## Crystals of four elements and their mean nearest-neighbour distance and density

I ran 9 crystals of four elements through the chgnet package at the CHGNet 0.3.0 level. The table gives their mean nearest-neighbour distance and density. The mean atomic mass is not a result of the runs. It comes from the formula.

| crystal | structure | mean nearest-neighbour distance (Å) | mean atomic mass (u) | density (g/cm³) |
|---|---|---|---|---|
| Ba2TaIrO6 | P4/mmm | 2.1767 | 74.4 | 8.8 |
| ZrHfPb2O6 | Pmm2 | 2.1517 | 78.0 | 8.7 |
| Ti4ZnPbN2 | P-6m2 | 2.3105 | 61.5 | 7.1 |
| La2NiSnO6 | P2_1/c | 2.1559 | 55.1 | 6.9 |
| ZrTi2PbO6 | R32 | 2.0649 | 49.0 | 6.7 |
| LaTiNO2 | I2_12_12_1 | 2.0925 | 46.6 | 6.2 |
| BaSrTi2O6 | I4mm | 2.0807 | 41.7 | 5.3 |
| LiIn2CuTe4 | I-4 | 2.6867 | 101.3 | 5.2 |
| Sr4MgCr3O10 | I-4m2 | 2.1050 | 38.4 | 4.8 |

Of all these crystals, LiIn2CuTe4 has the largest mean nearest-neighbour distance and ZrTi2PbO6 the smallest. The values are 2.6867 Å and 2.0649 Å. Crystals with a higher mean atomic mass mostly have a larger mean nearest-neighbour distance as well. It's a tendency, not a rule. The trend breaks for ZrTi2PbO6 and Sr4MgCr3O10. Their mean atomic masses are 49.0 u and 38.4 u, their mean nearest-neighbour distances 2.0649 Å and 2.1050 Å. So ZrTi2PbO6 has the higher mean atomic mass but a smaller mean nearest-neighbour distance. Likewise for ZrHfPb2O6 and Ti4ZnPbN2. For ZrHfPb2O6 the mean atomic mass is 78.0 u, for Ti4ZnPbN2 it is 61.5 u. So ZrHfPb2O6 has the higher mean atomic mass. But the mean nearest-neighbour distance of ZrHfPb2O6 (2.1517 Å) is smaller than that of Ti4ZnPbN2 (2.3105 Å).